## Computed volume per atom, basal-plane Drude plasma energy and elastic constant C11 in crystals that contain carbon

This table gives calculated values of the volume per atom, basal-plane Drude plasma energy and elastic constant C11 for 6 crystals that contain carbon. The calculations used PBEsol as implemented in VASP.

\begin{tabular}{lrrrr}
\hline
crystal & structure & volume per atom (Å³) & basal-plane Drude plasma energy (eV) & C11 (GPa) \\
\hline
WMoSiC & P3m1 & 12.4 & 3.5 & 445.7 \\
ZrHfC2 & P4/mmm & 12.5 & 3.2 & 477.9 \\
Zr2HfCN2 & I4/mmm & 12.0 & 7.2 & 498.9 \\
TiNb2CN2 & P-6m2 & 10.5 & 4.4 & 535.1 \\
HfMo2C3 & P-3m1 & 10.7 & 5.1 & 557.1 \\
ZrTa2C3 & I4/mmm & 11.5 & 6.6 & 575.9 \\
\hline
\end{tabular}

Among these crystals, the volume per atom is largest for ZrHfC2 and smallest for TiNb2CN2, at 12.5 Å³ and 10.5 Å³ respectively. The volume per atom and the elastic constant C11 broadly move in opposite directions: where the volume per atom is larger, the elastic constant C11 is mostly lower.

The trend does not hold everywhere. Compared with TiNb2CN2, ZrTa2C3 has a larger volume per atom (11.5 Å³ against 10.5 Å³), but its elastic constant C11 is higher (575.9 GPa against 535.1 GPa). Grouping the table shows a mean volume per atom of 12.0 Å³ among the 3 crystals that contain zirconium and of 11.2 Å³ among the remainder.